## Minimum optical phonon frequency, lattice parameter a, Debye temperature and elastic constant C11 for crystals of space group P3m1 that contain nitrogen

For 7 crystals of space group P3m1 that contain nitrogen, MACE calculations at the MACE-MPA-0+D3(BJ) level give the minimum optical phonon frequency, lattice parameter a, Debye temperature and elastic constant C11 shown below.

| crystal | min. optical phonon at Γ (cm⁻¹) | a (Å) | elastic Debye temperature (K) | C11 (GPa) |
|---|---|---|---|---|
| ScAlInN3 | 127.9 | 3.1307 | 679 | 400 |
| YScAlN3 | 140.8 | 3.1877 | 727 | 357 |
| YAlN2 | 147.4 | 3.4302 | 417 | 202 |
| Al2PN | 58.2 | 3.4390 | 547 | 172 |
| AlGaPN | 114.3 | 3.5199 | 438 | 141 |
| ScInN2 | 111.9 | 3.5308 | 388 | 194 |
| Ga6As5N | 35.2 | 3.8923 | 279 | 110 |

- The highest minimum optical phonon frequency belongs to YAlN2 (147.4 cm⁻¹), the lowest to Ga6As5N (35.2 cm⁻¹).
- As elastic constant C11 rises, minimum optical phonon frequency mostly rises too.
- Compare ScAlInN3 with YAlN2. With 400 GPa, ScAlInN3 has the higher elastic constant C11 (against 202 GPa), yet its minimum optical phonon frequency of 127.9 cm⁻¹ is lower than the 147.4 cm⁻¹ of YAlN2.
- The 3 crystals that contain scandium have a mean minimum optical phonon frequency of 126.9 cm⁻¹. The others average 88.8 cm⁻¹.

Calculations of this kind leave open whether all these crystals can be made. Some of them exist only on paper.